Here are calculated effective electron mass and band gap for 6 crystals that contain boron. The calculations were done with WC in SIESTA. I used structures that had already been relaxed with r2SCAN. The mean atomic mass column comes from the chemical formula alone.

| crystal | structure | electron mass (mₑ) | band gap (eV) | mean atomic mass (u) |
|---|---|---|---|---|
| Al5BN6 | R3 | 0.35 | 4.554 | 19.15 |
| Sc2BN3 | P3m1 | 0.29 | 1.779 | 23.79 |
| Sc5BN6 | R32 | 1.01 | 1.598 | 26.64 |
| BaAlBO3F2 | P-62c | 0.45 | 6.357 | 32.64 |
| B3SbAs2 | Imm2 | 0.28 | 0.901 | 50.67 |
| Al2InB3As6 | Cm | 0.11 | 0.312 | 54.23 |

Where the band gap is larger, the effective electron mass is usually larger too. One case against the trend: for Al5BN6 the band gap is 4.554 eV and the effective electron mass is 0.35 mₑ, for Sc5BN6 the band gap is 1.598 eV and the effective electron mass is 1.01 mₑ. The larger band gap here comes with the smaller effective electron mass. Effective electron mass ranges from 0.11 mₑ for Al2InB3As6 up to 1.01 mₑ for Sc5BN6. Band gaps from WC usually fall below the measured ones.